**Density and volume per atom of crystals of four elements**

The table covers 10 crystals of four elements. Its columns give the density and volume per atom, as calculated with LDA in the unnamed code. The mean atomic mass comes from the formula alone, not from the calculations. Volumes calculated with LDA are usually slightly smaller than measured, so the densities come out slightly too high. The calculations say nothing about whether every crystal here can be made. Some have so far been described only on paper.

| crystal | structure | density (g/cm³) | mean atomic mass (u) | volume per atom (Å³) |
|---|---|---|---|---|
| ZrSiGe2O8 | Cmmm | 5.67 | 32.71 | 9.6 |
| NaLiNb2O6 | R3 | 4.73 | 31.17 | 10.9 |
| Ti4Fe8Sn3C | Pm-3m | 8.71 | 62.90 | 12.0 |
| Sr3Fe2CuO6 | P4/mmm | 6.02 | 44.51 | 12.3 |
| CrWSi2Ge2 | Amm2 | 9.19 | 72.88 | 13.2 |
| NiPdSiGe | Pm | 8.19 | 66.46 | 13.5 |
| ZnCu2GeSe4 | I-4 | 5.83 | 72.62 | 20.7 |
| Mg4ZnCdSe6 | P3m1 | 4.15 | 62.40 | 25.0 |
| MgZn3Pb2Se6 | P31m | 5.81 | 92.39 | 26.4 |
| Mg3Hg2Te3S2 | Cm | 5.40 | 92.10 | 28.3 |

The smallest volume per atom is found for ZrSiGe2O8, with 9.6 Å³. The largest is found for Mg3Hg2Te3S2, with 28.3 Å³. Most crystals with a higher mean atomic mass also show a larger volume per atom. The tendency does not hold for CrWSi2Ge2 and Mg4ZnCdSe6. The mean atomic mass of CrWSi2Ge2 is higher: 72.88 u against 62.40 u. But its volume per atom is smaller: 13.2 Å³ against 25.0 Å³. The mean atomic mass of Ti4Fe8Sn3C and Mg4ZnCdSe6 is nearly the same (62.90 u and 62.40 u). Their volume per atom values, 12.0 Å³ and 25.0 Å³, are clearly apart. The table holds 3 crystals that contain magnesium. The mean volume per atom is 26.6 Å³ for these and 13.2 Å³ for the rest.